Listed here are 9 crystals that contain vanadium together with their density of states near the Fermi level and volume per atom, as calculated in SIESTA 5.4.2 at the PBE level. Mean atomic masses are taken from the chemical formula rather than from the calculations.

<table>
<tr><th>crystal</th><th>structure</th><th>mean atomic mass (u)</th><th>DOS within 0.2 eV of the Fermi level (states/eV per atom)</th><th>volume per atom (Å³)</th></tr>
<tr><td>CaVO3</td><td>cubic perovskite</td><td>27.8</td><td>0.3</td><td>11.014</td></tr>
<tr><td>VW4</td><td>Fmmm</td><td>157.3</td><td>0.5</td><td>15.725</td></tr>
<tr><td>Zr2Ti2VN5</td><td>R-3m</td><td>39.9</td><td>0.5</td><td>10.503</td></tr>
<tr><td>NbVN</td><td>P3m1</td><td>52.6</td><td>0.5</td><td>12.320</td></tr>
<tr><td>V2AlC</td><td>P6_3/mmc</td><td>35.2</td><td>0.6</td><td>12.110</td></tr>
<tr><td>VCr2N3</td><td>P-6m2</td><td>32.8</td><td>0.7</td><td>8.305</td></tr>
<tr><td>V2ZnAl</td><td>P4/mmm</td><td>48.6</td><td>0.7</td><td>13.995</td></tr>
<tr><td>VSi</td><td>Cmmm</td><td>39.5</td><td>0.7</td><td>13.096</td></tr>
<tr><td>TiTaVC</td><td>R3m</td><td>72.9</td><td>1.0</td><td>13.906</td></tr>
</table>

As a rule, though not always, a larger volume per atom comes with a higher mean atomic mass. V2AlC and Zr2Ti2VN5 run against this trend. The volume per atom of V2AlC is larger (12.110 Å³ versus 10.503 Å³), while its mean atomic mass is lower (35.2 u versus 39.9 u). The densities are probably slightly low, since PBE usually gives volumes a little larger than measured.